This table gives calculated minimum direct gaps for 17 crystals that contain selenium. The method is TASK, and the program is GPAW. The crystal structures had been relaxed with PBEsol before these calculations. Mean atomic masses are given by the formula of each crystal and are not results of the calculations.

```
crystal,structure,minimum direct gap (eV),mean atomic mass (u)
HgCdSe2,P3m1,0.8,117.74
Cd6SeS5,P3m1,2.2,76.14
Zn4TeSe3,P-43m,2.5,78.25
InAgSe2,I-42d,1.0,95.16
Pb2TeSe,R-3m,1.4,155.24
ZnCdSe2,R3m,2.2,83.93
Hg2SeS,P3m1,0.2,128.05
MgCdSeS,P3m1,3.3,61.94
Zr2HfTiSe8,Amm2,1.1,86.71
ZnCd3Se4,P-43m,2.1,89.81
GeSnSeS,R3m,0.3,75.59
ZnSe,wurtzite,3.0,72.18
MgHgTeSe,Pmm2,1.6,107.87
CdSe,wurtzite,2.1,95.69
Na2Se,antifluorite,4.6,41.65
BeSe,wurtzite,5.6,43.99
Zn4Te2SeS,Amm2,2.3,78.47
```

As a rule, though not without exceptions, a larger minimum direct gap goes with a lower mean atomic mass in this table. CdSe and GeSnSeS go against the tendency. With 2.1 eV against 0.3 eV, the minimum direct gap of CdSe is larger, while its mean atomic mass, 95.69 u, is higher than that of GeSnSeS, 75.59 u.

Averaged over the 3 crystals that contain mercury, the minimum direct gap is 0.9 eV. For the remaining crystals it is 2.4 eV. The minimum direct gap ranges from 0.2 eV for Hg2SeS to 5.6 eV for BeSe.